**Crystals that contain silver and their calculated minimum direct gaps**

The minimum direct gaps of 11 crystals that contain silver, calculated at the HSE06 level with VASP 6.6.1, are listed in the table. All calculations were carried out on structures previously relaxed with PBE. The values of the mean atomic mass are derived from the composition alone and are not results of the calculations.

| crystal | minimum direct gap (eV) | mean atomic mass (u) |
|---|---|---|
| AgNbO3 (Fd-3m) | 3.14 | 50 |
| K2AlAgCl6 (Fm-3m) | 3.70 | 43 |
| Cs2InAgI6 (Fm-3m) | 0.16 | 125 |
| Ag2CO3 (C2/c) | 3.10 | 46 |
| NaAgBrCl (R3m) | 3.71 | 62 |
| AgSbS2 (C2/c) | 2.27 | 73 |
| AgPO3 (Fd-3m) | 2.20 | 37 |
| Cs2InAgBr6 (Fm-3m) | 1.33 | 97 |
| Ag2O (Pn-3m) | 1.12 | 77 |
| AgBiSe2 (R-3m) | 1.35 | 119 |
| Cs2InAgCl6 (Fm-3m) | 2.42 | 70 |

A higher mean atomic mass is generally accompanied by a smaller minimum direct gap, although the trend is not strict. One counterexample is found in NaAgBrCl, whose mean atomic mass is higher than that of AgPO3 (62 u against 37 u) while its minimum direct gap is larger (3.71 eV against 2.20 eV). A further exception was found for AgBiSe2 and Ag2O. The higher mean atomic mass was obtained for AgBiSe2 (119 u against 77 u), yet its minimum direct gap (1.35 eV) is larger than that of Ag2O (1.12 eV). When the crystals are divided according to whether they contain chlorine, mean minimum direct gaps of 3.28 eV (for the 3 that do) and 1.83 eV (for the others) are obtained.